**Table of maximum shift of a host atom and defect formation energy for point defects in crystals that contain indium**

The table lists maximum shift of a host atom and defect formation energy for 11 point defects in crystals that contain indium, calculated with r2SCAN+rVV10 in the unnamed code.

<table>
<tr><th>crystal</th><th>crystal structure</th><th>defect</th><th>max. shift of a host atom (Å)</th><th>defect formation energy (eV)</th></tr>
<tr><td>In2O3</td><td>Pbcn</td><td>Li interstitial, cell of 41 atoms</td><td>0.41</td><td>0.378</td></tr>
<tr><td>InBP2</td><td>P3m1</td><td>In-on-B antisite, cell of 36 atoms</td><td>0.46</td><td>-1.198</td></tr>
<tr><td>AlIn2As2P</td><td>Imm2</td><td>As-on-Al antisite, cell of 30 atoms</td><td>0.29</td><td>2.549</td></tr>
<tr><td>Sc2InN3</td><td>P-3m1</td><td>Li interstitial, cell of 49 atoms</td><td>0.30</td><td>2.618</td></tr>
<tr><td>Al3InP4</td><td>I-42m</td><td>In-on-Al antisite (site 1 of 2), cell of 32 atoms</td><td>0.14</td><td>0.830</td></tr>
<tr><td>In4TeSeS2</td><td>P3m1</td><td>In-on-S antisite (site 1 of 2), cell of 32 atoms</td><td>0.11</td><td>3.100</td></tr>
<tr><td>Al2In3As5</td><td>R3m</td><td>In-on-Al antisite (site 1 of 2), cell of 40 atoms</td><td>0.15</td><td>0.366</td></tr>
<tr><td>YScInN3</td><td>P3m1</td><td>In vacancy (site 2 of 2), cell of 35 atoms</td><td>0.14</td><td>5.963</td></tr>
<tr><td>InGe2SbTe5</td><td>P3m1</td><td>Ge vacancy (site 2 of 2), cell of 35 atoms</td><td>0.20</td><td>0.634</td></tr>
<tr><td>Sc3Al3GaIn4BN12</td><td>P3</td><td>In vacancy (site 3 of 4), cell of 23 atoms</td><td>0.14</td><td>6.201</td></tr>
<tr><td>Y3Sc4InN8</td><td>Pmmm</td><td>N vacancy (next to 4 Sc and 2 Y), cell of 31 atoms</td><td>0.12</td><td>4.033</td></tr>
</table>

With 0.46 Å, the In-on-B antisite in InBP2 tops the table in maximum shift of a host atom. At the bottom is the In-on-S antisite in In4TeSeS2, with 0.11 Å. Broadly, a crystal with a higher defect formation energy has a smaller maximum shift of a host atom. This does not hold for the Li interstitial in Sc2InN3 and the In-on-Al antisite in Al2In3As5. Although the Li interstitial in Sc2InN3 has the higher defect formation energy (2.618 eV against 0.366 eV), its maximum shift of a host atom of 0.30 Å is larger than the 0.15 Å of the In-on-Al antisite in Al2In3As5. These defects carry no charge, and their energies assume atoms exchanged with the pure elements.